**Crystals of space group P4mm that contain oxygen: lattice parameter a, band gap and formation energy**

The values in the following table, the lattice parameter a, band gap and formation energy of 12 crystals of space group P4mm that contain oxygen, were obtained from vdW-DF-C09 calculations in SIESTA. Unlike the other columns, the mean atomic mass is not calculated but taken from the chemical formula.

\begin{tabular}{lrrrr}
\hline
crystal & a (Å) & band gap (eV) & formation energy (eV/atom) & mean atomic mass (u) \\
\hline
MgTiO3 & 3.69 & 2.666 & -3.0188 & 24.03 \\
Sr2ZrTiO6 & 5.65 & 2.460 & -3.5993 & 41.03 \\
MgSnO2 & 3.88 & 1.323 & -1.9729 & 43.75 \\
Cu2GeSnO4 & 3.77 & 0.000 & -0.9798 & 47.80 \\
Ba2ZrTiO6 & 5.75 & 2.337 & -3.6228 & 50.97 \\
MgSn5O6 & 3.89 & 0.431 & -1.6658 & 59.49 \\
CuSn5O6 & 3.85 & 0.000 & -1.3508 & 62.76 \\
CdSn5O6 & 3.91 & 0.272 & -1.3964 & 66.83 \\
ZrNbPb2O6 & 5.81 & 0.000 & -2.4888 & 69.45 \\
ZrSnPb2O6 & 5.83 & 2.374 & -2.1549 & 72.03 \\
HfTiPb2O6 & 4.02 & 1.780 & -2.7151 & 73.68 \\
ZrHfPb2O6 & 5.84 & 2.235 & -2.7796 & 78.01 \\
\hline
\end{tabular}

Crystals with a larger lattice parameter a tend to have a higher mean atomic mass as well. Sr2ZrTiO6 and CuSn5O6 provide a counterexample. The lattice parameter a of Sr2ZrTiO6 is larger (5.65 Å against 3.85 Å), but the mean atomic mass of Sr2ZrTiO6 is lower (41.03 u against 62.76 u). The largest lattice parameter a belongs to ZrHfPb2O6 (5.84 Å) and the smallest to MgTiO3 (3.69 Å).